## Computed maximum shift of a host atom, outward shift of the neighbours, maximum atomic spin moment and maximum gap near the Fermi level of point defects in crystals that contain zirconium

For 12 point defects in crystals that contain zirconium, the maximum shift of a host atom, outward shift of the neighbours, maximum atomic spin moment and maximum gap near the Fermi level given below were calculated with r2SCAN using the unnamed code.

| crystal | crystal structure | defect | max. shift of a host atom (Å) | mean outward shift of neighbours (Å) | max. spin moment of an atom (μB) | max. gap near the Fermi level (eV) |
|---|---|---|---|---|---|---|
| ZrHf3O8 | Pmm2 | Hf vacancy (site 1 of 2), cell of 23 atoms | 0.249 | 0.0 | 0.8 | 3.24 |
| Sr2ZrTiO6 | I4/m | Zr-on-Sr antisite, cell of 40 atoms | 0.819 | -0.1 | 0.5 | 3.20 |
| ZrHfGe2O8 | I-4 | Ge vacancy (site 1 of 2), cell of 23 atoms | 0.142 | 0.1 | 0.8 | 3.15 |
| ZrO2 | Pca2_1 | Zr vacancy, cell of 23 atoms | 0.835 | 0.2 | 0.9 | 2.91 |
| Ba3Zr2O7 | I4/mmm | O vacancy (site 2 of 3), cell of 23 atoms | 0.041 | 0.0 | 0.0 | 2.83 |
| Zr3GeO8 | Cmmm | Zr vacancy (site 1 of 2), cell of 23 atoms | 0.581 | 0.2 | 0.9 | 2.64 |
| Ba4Zr3SnO12 | P4/mmm | Zr vacancy (site 1 of 2), cell of 39 atoms | 0.158 | 0.1 | 0.5 | 2.62 |
| ScZrTaO6 | P4_2nm | Ta vacancy, cell of 35 atoms | 0.842 | 0.3 | 1.1 | 2.43 |
| Li2ZrTeO6 | R3 | Zr vacancy, cell of 39 atoms | 2.414 | 0.1 | 0.7 | 2.25 |
| ZrHfSi2O8 | C2/m | Si vacancy, cell of 35 atoms | 0.613 | 0.4 | 1.6 | 2.21 |
| ZrHfTi2O8 | Cm | Ti vacancy (site 1 of 2), cell of 35 atoms | 0.453 | 0.1 | 1.2 | 1.75 |
| Zr3Hf3N4O6 | Cm | Zr vacancy (site 3 of 3), cell of 31 atoms | 0.235 | 0.1 | 1.1 | 1.70 |

Among these crystals, the O vacancy in Ba3Zr2O7 has the smallest maximum atomic spin moment, 0.0 μB, while that of the Si vacancy in ZrHfSi2O8 is largest, 1.6 μB. A larger maximum atomic spin moment tends to go with a larger outward shift of the neighbours in this table.

The tendency does not hold for the Ti vacancy in ZrHfTi2O8 and the Zr vacancy in ZrO2. Although the Ti vacancy in ZrHfTi2O8 has the larger maximum atomic spin moment, 1.2 μB compared with 0.9 μB, its outward shift of the neighbours of 0.1 Å is smaller than the 0.2 Å of the Zr vacancy in ZrO2. The Hf vacancy in ZrHf3O8 and the Zr vacancy in Ba4Zr3SnO12 form a further exception: the Hf vacancy in ZrHf3O8 has the larger maximum atomic spin moment (0.8 μB against 0.5 μB), yet its outward shift of the neighbours of 0.0 Å is smaller than the 0.1 Å of the Zr vacancy in Ba4Zr3SnO12. The 5 crystals that contain hafnium have a mean maximum atomic spin moment of 1.1 μB, the others one of 0.7 μB.